## Table of minimum optical phonon frequency, maximum zone-centre phonon frequency without LO shift and elastic constant C33 for crystals of space group R3m

The following table gives minimum optical phonon frequency, maximum zone-centre phonon frequency without LO shift and elastic constant C33 for 11 crystals of space group R3m. The values were obtained with PET-OMat-S, as implemented in UPET. The mean atomic mass is not a calculated result but follows directly from the formula.

```
crystal	min. optical phonon at Γ (cm⁻¹)	mean atomic mass (u)	max. phonon at Γ, no LO shift (cm⁻¹)	C33 (GPa)
Mg2AsBr	41.50	51	332.48	19.1
AlGa6Sb3As4	28.94	79	348.22	109.3
LuFeNiO4	86.09	51	645.42	207.4
Cd5Hg2TeS6	18.96	92	279.53	81.6
InBAsP	77.40	58	692.04	186.4
Fe3CoN	108.30	48	652.62	197.6
ZrTi3MoN5	109.12	40	562.68	396.8
In3Au2Sb	22.10	143	115.52	61.5
VGaC2	138.03	36	753.15	225.2
Si6SnC7	76.24	27	898.73	469.4
AlBBiAs	65.87	80	579.17	152.3
```

Crystals with a higher mean atomic mass mostly have a lower elastic constant C33. The tendency fails for AlBBiAs and Mg2AsBr. Although AlBBiAs has the higher mean atomic mass, 80 u against 51 u, its elastic constant C33 of 152.3 GPa is higher than the 19.1 GPa of Mg2AsBr. The highest elastic constant C33 belongs to Si6SnC7 (469.4 GPa). The lowest belongs to Mg2AsBr (19.1 GPa).

These calculations do not show whether all of these crystals can be made, and some exist only on paper.